**Crystals of space group Cm compared by Poisson's ratio, mean nearest-neighbour distance and shear modulus**

Here we compare 13 crystals of space group Cm. For each one the table gives the Poisson's ratio, mean nearest-neighbour distance and shear modulus. The values come from MACE-MPA-0 calculations in MACE.

| crystal | Poisson's ratio | mean nearest-neighbour distance (Å) | shear modulus (GPa) |
|---|---|---|---|
| Al2GaInSe6 | 0.2410 | 2.46 | 13.09 |
| GeB4 | 0.2726 | 1.79 | 79.35 |
| Ge7C | 0.2988 | 2.24 | 32.96 |
| Co3RuSi2Ge2 | 0.3224 | 2.37 | 72.03 |
| Mg2Zn3CdTe2Se4 | 0.3225 | 2.58 | 17.91 |
| Al3Sb3As4P2 | 0.3264 | 2.50 | 21.11 |
| YSc3Ga2N6 | 0.3275 | 2.03 | 43.69 |
| ScNb2AlO8 | 0.3278 | 1.92 | 58.84 |
| Y2GeSnO7 | 0.3382 | 1.92 | 34.73 |
| Mg2Al3GaO8 | 0.3410 | 1.92 | 60.76 |
| MnZnSeS | 0.3443 | 2.41 | 17.37 |
| Mg3ZnCd2O6 | 0.3569 | 2.03 | 31.31 |
| CoNi2PdSi8 | 0.3859 | 2.34 | 39.27 |

As a rule, a larger mean nearest-neighbour distance comes with a lower shear modulus. The rule is a tendency, not a law. An exception is Co3RuSi2Ge2 against Y2GeSnO7. Its mean nearest-neighbour distance is larger (2.37 Å against 1.92 Å), yet its shear modulus is higher (72.03 GPa against 34.73 GPa).

These calculations do not show whether all of these crystals can be made. Some of them exist only on paper.